**Table of net spin moment per atom and volume per atom for crystals that contain palladium**

Each row is one of 13 crystals that contain palladium. The columns give the net spin moment per atom and volume per atom. These were calculated in the unnamed plane-wave code with PBE.

| crystal | structure | net moment per atom (μB) | volume per atom (Å³) |
|---|---|---|---|
| Fe7Co4Pd3 | P4/mmm | 2.005 | 12.567 |
| FeCoPd2 | Pmmm | 1.399 | 13.621 |
| Co10Ag3Pd | Pm | 1.230 | 12.848 |
| Co5Pd2 | R-3m | 1.331 | 12.387 |
| Fe4Pd3 | R-3m | 1.758 | 13.787 |
| Fe2Pd | P-3m1 | 1.974 | 13.401 |
| V3Cd8Pd | P4/mmm | 0.720 | 19.413 |
| Fe2CoPd | I4/mmm | 1.852 | 12.661 |
| Fe3CoAuPd | Amm2 | 1.722 | 13.424 |
| FeNiPdPt | Pmmm | 1.182 | 13.669 |
| Mn2AuPd | Pmmm | 0.000 | 15.248 |
| Co2Au4Pd3Sb3 | P3m1 | 0.287 | 20.132 |
| CePd2P2 | I4/mmm | 0.098 | 17.114 |

The net spin moment per atom and the volume per atom tend to move in opposite directions. A larger net spin moment per atom mostly goes with a smaller volume per atom. Fe4Pd3 is an exception. Its net spin moment per atom is larger than that of Co10Ag3Pd (1.758 μB against 1.230 μB). But its volume per atom is larger: 13.787 Å³ against 12.848 Å³. The volume per atom ranges from 12.387 Å³ for Co5Pd2 to 20.132 Å³ for Co2Au4Pd3Sb3. The mean volume per atom is 13.304 Å³ for the crystals that contain iron. There are 7 of them. The mean for all other crystals is 16.190 Å³.